revPBE calculations in Quantum ESPRESSO 7.5 supplied the density and volume per atom of the 8 crystals that contain silicon in the following table. Unlike the other quantities, the mean atomic mass requires no calculation beyond the formula.

| crystal | density (g/cm³) | mean atomic mass (u) | volume per atom (Å³) |
|---|---|---|---|
| IrSi (P2_13) | 13.4 | 110.2 | 13.6 |
| SiGe3 (P-4m2) | 4.4 | 61.5 | 23.2 |
| WSiC2 (P-4m2) | 8.2 | 59.0 | 12.0 |
| Cr6SiSnB (P-6) | 6.9 | 52.2 | 12.5 |
| MgSiN2 (Pna2_1) | 3.0 | 20.1 | 11.0 |
| SiC (wurtzite) | 3.2 | 20.0 | 10.5 |
| SiO2 (P4_12_12) | 2.1 | 20.0 | 15.8 |
| SiO2 (P6_222) | 2.4 | 20.0 | 14.1 |

No crystal in the table exceeds SiGe3 in volume per atom (23.2 Å³), and none falls below SiC (10.5 Å³). Between volume per atom and mean atomic mass the table reveals no consistent trend.